### Crystals that contain strontium: elastic constant C33 and elastic constant C44

The table lists the elastic constant C33 and elastic constant C44 of 16 crystals that contain strontium, calculated with PET-MAD-S 1.6 in UPET. Whether all of these crystals can actually be made is not settled by calculations like these. Some exist only on paper.

| crystal | structure | C33 (GPa) | C44 (GPa) |
|---|---|---|---|
| RbSrInP2 | P-4m2 | 31 | 3 |
| NaSr2SiI | P4mm | 28 | 4 |
| NaSr2CBr | P4mm | 34 | 6 |
| SrZnAu5 | I-4m2 | 166 | 17 |
| KSr2AsBr2 | P-6m2 | 50 | 17 |
| Sr2AsBr | R-3m | 42 | 20 |
| Sr2BiH | P4/mmm | 73 | 23 |
| SrCdSi | P-6m2 | 55 | 24 |
| SrLiN | P4_2/mmc | 107 | 26 |
| BaSrMg4Sb4 | P-3m1 | 69 | 29 |
| SrMg2Sb2 | P-3m1 | 66 | 29 |
| SrGa2 | P6/mmm | 69 | 29 |
| SrAl2Ga2 | P-3m1 | 47 | 29 |
| BaSrMg4P4 | P-3m1 | 103 | 47 |
| BaSrLi2H6 | P4/mmm | 89 | 49 |
| Sr2VAlO6 | P4/mmm | 281 | 142 |

The elastic constant C33 and the elastic constant C44 tend to rise together: where the elastic constant C33 is higher, the elastic constant C44 is usually higher. The tendency does not hold for SrZnAu5 and SrMg2Sb2. With an elastic constant C33 of 166 GPa against 66 GPa, SrZnAu5 still has an elastic constant C44 of 17 GPa, which is lower than the 29 GPa of SrMg2Sb2. Sr2VAlO6 has the highest elastic constant C44, at 142 GPa. RbSrInP2 has the lowest, at 3 GPa.